**Films that contain tellurium: ionisation energy, band gap and electron affinity**

Using GPAW 26.7.0 with PBEsol, we calculated the ionisation energy, band gap and electron affinity for 10 films that contain tellurium. The table shows what came out. The calculations start from structures that had already been relaxed with r2SCAN.

```
crystal           crystal structure    film  ionisation energy (eV)  band gap (eV)  electron affinity (eV)
TiRuTe(110)            half-Heusler  10.7 Å                     4.1           0.28                     3.8
MgPb2Te2Se(110)                I4mm   6.3 Å                     4.7           0.66                     4.0
ZnHg2Te3(010)                  Imm2   6.9 Å                     5.1           1.01                     4.0
MgTe(110)                 rock salt   4.2 Å                     5.1           1.50                     3.6
HgCdTe2(11-20)                  R3m   9.4 Å                     5.1           0.96                     4.2
ZnTe(110)               zinc blende   8.7 Å                     5.2           1.86                     3.4
Hg3TeS2(11-20)                 P3m1   8.8 Å                     5.3           0.77                     4.5
MgCdHgTe3(010)                 Imm2   9.2 Å                     5.3           1.32                     4.0
BeCd4Te3Se2(010)                 Cm   8.6 Å                     5.5           1.62                     3.9
Cd4TeSeS2(010)                   Cm   4.3 Å                     5.9           2.44                     3.5
```

Crystals with a higher ionisation energy mostly have a larger band gap as well. Hg3TeS2(11-20) and MgTe(110) go against this. Although Hg3TeS2(11-20) has the higher ionisation energy of the two, 5.3 eV against 5.1 eV, its band gap is smaller, 0.77 eV against 1.50 eV. The largest band gap belongs to Cd4TeSeS2(010) (2.44 eV). The smallest band gap belongs to TiRuTe(110) (0.28 eV).